For this exercise we computed the volume per atom, density and formation energy of 14 crystals that contain lanthanum with SevenNet-l3i5, using SevenNet 0.13.0, and collected the results in the following table. The mean atomic mass in the table is not a result of the calculations, since it follows directly from the chemical formula.

| crystal | structure | volume per atom (Å³) | mean atomic mass (u) | density (g/cm³) | formation energy (eV/atom) |
|---|---|---|---|---|---|
| LaYNb2O8 | C2 | 13.6 | 45.1 | 5.5 | -3.086 |
| La2YH6F3 | R-3m | 15.8 | 35.8 | 3.8 | -1.695 |
| La3ScO6 | Amm2 | 15.9 | 55.8 | 5.8 | -3.446 |
| CsLaTi2Te6 | P-6m2 | 30.7 | 113.3 | 6.1 | -0.892 |
| LaYTa2O8 | C2 | 13.4 | 59.8 | 7.4 | -3.243 |
| LaAl2Ge2 | P-3m1 | 22.8 | 67.6 | 4.9 | -0.484 |
| Ba2LaTaO6 | P4/mmm | 16.9 | 69.1 | 6.8 | -2.870 |
| NaLaTiSnO6 | P4/mmm | 12.8 | 42.4 | 5.5 | -2.553 |
| LaLuIn2O6 | I-42m | 13.7 | 64.0 | 7.7 | -2.322 |
| La6ZnSnC2 | P4/mmm | 28.5 | 104.2 | 6.1 | -0.354 |
| La2CuSnO6 | R-3 | 13.3 | 55.6 | 6.9 | -2.279 |
| LaIn2 | Imma | 28.5 | 122.8 | 7.2 | -0.525 |
| Sr2LiLaTi4O12 | I4/mmm | 12.0 | 35.2 | 4.9 | -3.065 |
| La2MgHfO6 | R-3 | 13.3 | 57.7 | 7.2 | -3.352 |

Of all the crystals here, CsLaTi2Te6 has the largest volume per atom (30.7 Å³), while Sr2LiLaTi4O12 has the smallest (12.0 Å³). There is a general tendency in the table for the volume per atom to increase as the mean atomic mass increases.

Contrary to this tendency, La2MgHfO6 has a higher mean atomic mass than La2YH6F3 (57.7 u against 35.8 u), while its volume per atom is smaller (13.3 Å³ against 15.8 Å³). Grouping the crystals gives the following means for the volume per atom: 13.9 Å³ for the 9 that contain oxygen, and 25.3 Å³ for the remainder. These results do not establish that every crystal listed can be made, and some of them exist only on paper.